Calculated values of defect formation energy, outward shift of the neighbours and maximum shift of a host atom for point defects in crystals that contain vanadium

The defect formation energy, outward shift of the neighbours and maximum shift of a host atom shown in the table for 11 point defects in crystals that contain vanadium are not measured but computed, using MACE-MPA-0 as implemented in MACE.

| crystal | crystal structure | defect | defect formation energy (eV) | mean outward shift of neighbours (Å) | max. shift of a host atom (Å) |
|---|---|---|---|---|---|
| Ta2VB6 | R-3m | V vacancy, cell of 35 atoms | 2.6 | -0.002 | 0.011 |
| Ta2NbVN4 | Cm | V-on-Ta antisite (site 1 of 2), cell of 24 atoms | 0.5 | -0.020 | 0.041 |
| V2MnFe | P4/mmm | Fe-on-V antisite, cell of 32 atoms | 0.7 | 0.022 | 0.049 |
| TiVZn6 | P4/mmm | Zn vacancy (next to 2 Ti, 2 V and 8 Zn), cell of 31 atoms | 1.7 | -0.016 | 0.063 |
| VNiSi | half-Heusler | Ni-on-V antisite, cell of 24 atoms | 0.6 | 0.065 | 0.065 |
| Mg2VGaP4 | I-4 | Ga-on-V antisite, cell of 32 atoms | -0.1 | 0.086 | 0.100 |
| VN | P6_3/mmc | V vacancy (site 1 of 2), cell of 31 atoms | 0.4 | 0.054 | 0.108 |
| HfVH4 | R-3m | Hf-on-V antisite, cell of 24 atoms | -1.0 | 0.113 | 0.129 |
| VFe2N3 | P3m1 | V vacancy, cell of 23 atoms | 2.8 | -0.067 | 0.185 |
| TiVCo2Si2 | Pmn2_1 | Si-on-Co antisite (site 2 of 2), cell of 24 atoms | 0.9 | 0.139 | 0.202 |
| V2Si3C5 | P3m1 | C-on-Si antisite (site 3 of 3), cell of 40 atoms | 3.9 | -0.194 | 0.211 |

As a tendency, the crystals whose outward shift of the neighbours is larger show a lower defect formation energy, even if a few do not fit. The Si-on-Co antisite in TiVCo2Si2 and the V vacancy in VN run against this tendency. The Si-on-Co antisite in TiVCo2Si2 has the larger outward shift of the neighbours (0.139 Å against 0.054 Å), while its defect formation energy of 0.9 eV is higher than the 0.4 eV of the V vacancy in VN. Of all the crystals in the table, the Si-on-Co antisite in TiVCo2Si2 has the largest outward shift of the neighbours, at 0.139 Å, whereas the C-on-Si antisite in V2Si3C5 has the smallest outward shift of the neighbours, at -0.194 Å. All defects are taken to be neutral, and the energies are given for atoms exchanged with the pure elements.